### Point defects in crystals that contain niobium: outward shift of the neighbours and density of states near the Fermi level

Below you'll find outward shift of the neighbours and density of states near the Fermi level for 9 point defects in crystals that contain niobium. These are calculated values. I used VASP with r2SCAN.

| crystal | crystal structure | defect | mean outward shift of neighbours (Å) | DOS within 0.4 eV of the Fermi level (states/eV per atom) |
|---|---|---|---|---|
| NbMo2 | CdI2 type | Mo-on-Nb antisite, cell of 27 atoms | −0.02 | 0.53 |
| Ti3NbC2 | Imm2 | Ti vacancy (site 1 of 3), cell of 23 atoms | 0.04 | 0.54 |
| NbVC | P3m1 | V vacancy, cell of 26 atoms | 0.08 | 0.60 |
| Nb2VCN2 | I4/mmm | Nb-on-V antisite, cell of 30 atoms | 0.04 | 0.48 |
| NbAl3 | I4/mmm | Nb vacancy, cell of 35 atoms | −0.03 | 0.20 |
| Nb3Pt | Pm-3n | Pt vacancy, cell of 31 atoms | −0.04 | 1.02 |
| Nb3Al | Pm-3n | Nb-on-Al antisite, cell of 32 atoms | 0.02 | 1.07 |
| Nb3MoN4 | P-6m2 | N vacancy (next to 6 Nb), cell of 31 atoms | −0.02 | 0.42 |
| TaNb2AlW4 | P4/mmm | W-on-Al antisite, cell of 32 atoms | −0.04 | 0.76 |

There is no clear trend between density of states near the Fermi level and outward shift of the neighbours in these crystals. The mean outward shift of the neighbours is 0.05 Å for the 3 crystals that contain carbon. For all others it is −0.02 Å.